## A computational survey of distance to the site's neighbours and change in volume per atom in point defects in crystals that contain palladium

Using SevenNet at the SevenNet-l3i5 level, I obtained the distance to the site's neighbours and change in volume per atom for 18 point defects in crystals that contain palladium, as tabulated below.

```
crystal      crystal structure                                              defect  mean distance to neighbours (Å)  change in volume (%)
TiPdPt2Si4                  Pm                                              25% Sb                            2.807                  8.09
PdPtSi2                 Pmn2_1                                            12.5% Sb                            2.789                  4.29
MnFe2Ni7Pd2                 Pm                                            14.3% Al                            2.605                  2.18
NiPdSi                   P-62m                          Pt-doped, cell of 27 atoms                            2.425                  1.77
MnFePdSi                 F-43m                                            12.5% Pt                            2.584                  1.25
Cs4PdPtC4                P-3m1                          Ag-doped, cell of 40 atoms                            2.073                  1.17
GaCdPd10As2               Pmmm                                               5% Ag                            2.698                  0.79
Pd2Si                    P-62m                                            11.1% Ge                            2.669                  0.79
Pd                         fcc                          Ag-doped, cell of 27 atoms                            2.822                  0.61
Ni2Pd                   I4/mmm                          Zn-doped, cell of 27 atoms                            2.614                  0.35
NiCuPd4Sn2                Pmmm                                            6.25% Pt                            2.802                  0.00
LiPd7                    Fm-3m                          Cu-doped, cell of 32 atoms                            2.753                 −0.08
KPd2O3                    R-3m                           N-doped, cell of 24 atoms                            2.012                 −0.48
PdBi2                     C2/m                                            4.17% Sn                            2.857                 −0.50
MnCoPd3Pt3               P-4m2                                            8.33% Cu                            2.724                 −0.73
Al3Pd2                   P-3m1                          Ni-doped, cell of 30 atoms                            2.641                 −1.18
NbPdSi                    Pnma                                            12.5% Ni                            2.392                 −1.29
PdPt                    P4/mmm  12.5% Fe, −0.75% biaxial strain in the (001) plane                            2.775                 −1.33
```

No consistent trend links the distance to the site's neighbours to the change in volume per atom among these crystals.